For 15 crystals of three elements, the maximum zone-centre phonon frequency without LO shift, effective electron mass and effective hole mass were calculated with PBE. The calculations were performed with VASP 6.6.1, and the results are collected in the table.

```
crystal             max. phonon at Γ, no LO shift (cm⁻¹)  electron mass (mₑ)  hole mass (mₑ)
Ag3IBr2 (P-3m1)                                   114.96                0.18            0.52
K2BrCl (P4/mmm)                                   130.53                0.42            1.53
NaAg3Cl4 (P-43m)                                  190.41                0.38            1.21
In2HgSe4 (I-4)                                    200.73                0.09            0.21
CsGeCl3 (R3m)                                     226.17                0.40            0.28
Mg2SnSe3 (P-3m1)                                  287.60                0.26            0.29
Al3Sb2As (I-4m2)                                  341.41                0.10            0.17
Ga5As2P3 (R3m)                                    360.55                0.06            0.15
MgZn3O4 (Amm2)                                    560.15                0.22            0.62
Al2PCl (Pmn2_1)                                   564.41                0.29            0.47
CaCu2O2 (I4_1/amd)                                600.55                0.27            0.64
Hf2GeN4 (I-42d)                                   764.44                0.57            0.78
Al3InN4 (P3m1)                                    793.39                0.25            0.71
Si3PbC4 (P3m1)                                    885.55                0.35            0.58
InP2N3 (Cm)                                       954.86                0.28            0.64
```

Where the effective electron mass is larger, the effective hole mass is mostly larger too. This trend is not followed by CsGeCl3 and Al3InN4. For CsGeCl3, the effective electron mass is 0.40 mₑ and the effective hole mass is 0.28 mₑ, while for Al3InN4 they are 0.25 mₑ and 0.71 mₑ. Thus the effective electron mass of CsGeCl3 is larger, but its effective hole mass is smaller.